### Calculated band gaps of crystals of space group Pmmm that contain oxygen

For 16 crystals of space group Pmmm that contain oxygen, the table gives the band gaps as we calculate them with SCAN, using VASP. These calculations start from structures that we relax beforehand with PBE. We take the mean atomic mass from the formula, not from the calculations. Whether all of these crystals can be made lies outside what such calculations show, and some are known only on paper.

| crystal | mean atomic mass (u) | band gap (eV) |
|---|---|---|
| ZrSi2PbO8 | 40 | 0.7 |
| CaNiSO | 37 | 0.0 |
| CaCuSO | 38 | 0.0 |
| ZrSiO4 | 31 | 1.9 |
| SnSiO4 | 35 | 2.0 |
| Ge3SnO8 | 39 | 1.2 |
| TiGe3O8 | 33 | 1.6 |
| HfSiGe2O8 | 40 | 2.0 |
| TiNbW2O8 | 53 | 0.0 |
| TiNbV2O8 | 31 | 0.0 |
| BaSrHfTiO6 | 55 | 2.7 |
| SiGe2SnO8 | 35 | 1.7 |
| ZrGe3O8 | 36 | 1.4 |
| HfGe3O8 | 44 | 1.5 |
| Hf4SiGeSn2O16 | 55 | 2.4 |
| CdCoO2 | 51 | 0.5 |

The band gap goes up at some steps and down at others in the series TiGe3O8 1.6 eV, ZrGe3O8 1.4 eV, HfGe3O8 1.5 eV. No clear tendency connects band gap and mean atomic mass in the table. The mean band gap comes to 2.1 eV for the 4 crystals that contain hafnium and to 0.9 eV for the others.